For 16 films with (0001) faces, the following table gives the surface energy and mean nearest-neighbour distance as calculated with PET-OMAD-S in UPET.

| crystal | crystal structure | film | surface energy (J/m²) | mean nearest-neighbour distance (Å) |
|---|---|---|---|---|
| Na3Bi(0001) | P6_3/mmc | 9.6 Å | 0.2 | 3.148 |
| ZrCu2P2(0001) | P-3m1 | 12.2 Å | 0.8 | 2.320 |
| Mg3Sn(0001) | P6_3/mmc | 7.8 Å | 0.5 | 3.107 |
| Ru(0001) | hcp | 8.5 Å | 2.8 | 2.551 |
| NbGe2(0001) | P6_222 | 6.8 Å | 1.7 | 2.643 |
| Ti3Ga(0001) | P6_3/mmc | 16.1 Å | 1.9 | 2.745 |
| Tl3Pb(0001) | P6_3/mmc | 5.6 Å | 0.3 | 3.386 |
| SrIn3(0001) | P6_3/mmc | 5.0 Å | 0.6 | 3.199 |
| Ga2InAu2(0001) | P6_3/mmc | 6.6 Å | 0.7 | 2.591 |
| Sb(0001) | R-3m | 7.4 Å | 0.3 | 2.912 |
| Mn3Ir(0001) | P6_3/mmc | 8.0 Å | 2.8 | 2.353 |
| TaSi2(0001) | P6_222 | 8.8 Å | 2.3 | 2.552 |
| Rb3Sb(0001) | P6_3/mmc | 11.1 Å | 0.2 | 3.676 |
| Zr3Al(0001) | P6_3/mmc | 5.0 Å | 1.6 | 2.882 |
| NaMo3Se3(0001) | P6_3/m | 6.8 Å | 1.1 | 2.619 |
| Te(0001) | P3_121 | 9.9 Å | 0.4 | 2.854 |

- On the whole, crystals with a higher surface energy have a smaller mean nearest-neighbour distance, though not every pair follows this.
- Ti3Ga(0001) goes against this: its surface energy is higher than that of ZrCu2P2(0001) (1.9 J/m² against 0.8 J/m²), yet its mean nearest-neighbour distance is larger (2.745 Å against 2.320 Å).
- SrIn3(0001) and Sb(0001) also go against the trend: SrIn3(0001) has the higher surface energy (0.6 J/m² against 0.3 J/m²), yet its mean nearest-neighbour distance of 3.199 Å is larger than the 2.912 Å of Sb(0001).